For 17 point defects in crystals that contain iron, the outward shift of the neighbours, maximum atomic spin moment and density of states near the Fermi level were calculated with PBEsol, using the unnamed code, and are given below.

| crystal | crystal structure | defect | mean outward shift of neighbours (Å) | max. spin moment of an atom (μB) | DOS within 0.4 eV of the Fermi level (states/eV per atom) |
|---|---|---|---|---|---|
| LaFeSi | P4/nmm | La-on-Fe antisite, cell of 24 atoms | 0.44 | 0.62 | 0.853 |
| FeNiP | P-62m | Ni-on-Fe antisite, cell of 27 atoms | 0.00 | 1.30 | 0.584 |
| FeCo2NiB2 | Cm | Co-on-Ni antisite, cell of 36 atoms | 0.00 | 1.86 | 1.009 |
| Fe3P | I-4 | Fe vacancy (next to 10 Fe and 4 P), cell of 31 atoms | -0.03 | 2.18 | 0.997 |
| MnFe6Co | Amm2 | Mn vacancy, cell of 31 atoms | -0.05 | 2.34 | 1.068 |
| Fe7Ni | Cmmm | Fe-on-Ni antisite, cell of 32 atoms | -0.02 | 2.44 | 1.018 |
| Fe2Ni | Immm | Fe-on-Ni antisite, cell of 27 atoms | 0.01 | 2.56 | 1.074 |
| Fe3Sn | Fm-3m | Fe vacancy (next to 4 Fe and 4 Sn), cell of 31 atoms | -0.08 | 2.58 | 0.888 |
| Fe6PdPt | P4/mmm | Pd vacancy, cell of 31 atoms | -0.07 | 2.69 | 1.211 |
| FeCo2Pt | Pmmm | Co-on-Pt antisite, cell of 32 atoms | -0.05 | 2.71 | 1.132 |
| Fe6CoPt | R-3m | Fe vacancy (next to 3 Co, 10 Fe and 1 Pt), cell of 31 atoms | -0.02 | 2.74 | 0.807 |
| FeCoNi6 | P4/mmm | Ni vacancy (next to 2 Co, 2 Fe and 8 Ni), cell of 31 atoms | -0.03 | 2.85 | 1.151 |
| FeNi2Pt | Cmmm | Fe vacancy, cell of 31 atoms | -0.01 | 3.01 | 1.014 |
| MnAlFeAu | F-43m | Au-on-Mn antisite, cell of 32 atoms | 0.05 | 3.05 | 0.552 |
| Ti2MnFeO6 | R3 | Ti vacancy (site 2 of 2), cell of 39 atoms | 0.23 | 3.48 | 0.480 |
| KFeF3 | I4/mcm | K vacancy, cell of 29 atoms | 0.05 | 3.49 | 0.643 |
| Li2FeCl4 | Cmmm | Cl-on-Li antisite, cell of 28 atoms | 0.05 | 3.61 | 0.388 |

No crystal in the table had an outward shift of the neighbours above that of the La-on-Fe antisite in LaFeSi, which was 0.44 Å, or below that of the Fe vacancy in Fe3Sn, which was -0.08 Å. In most cases, a higher density of states near the Fermi level went with a smaller outward shift of the neighbours. The tendency did not hold for the Fe-on-Ni antisite in Fe2Ni and the Fe vacancy in Fe3Sn. The Fe-on-Ni antisite in Fe2Ni had a density of states near the Fermi level of 1.074 states/eV per atom and an outward shift of the neighbours of 0.01 Å, while the Fe vacancy in Fe3Sn had 0.888 states/eV per atom and -0.08 Å, so the higher density of states near the Fermi level came with the larger outward shift of the neighbours.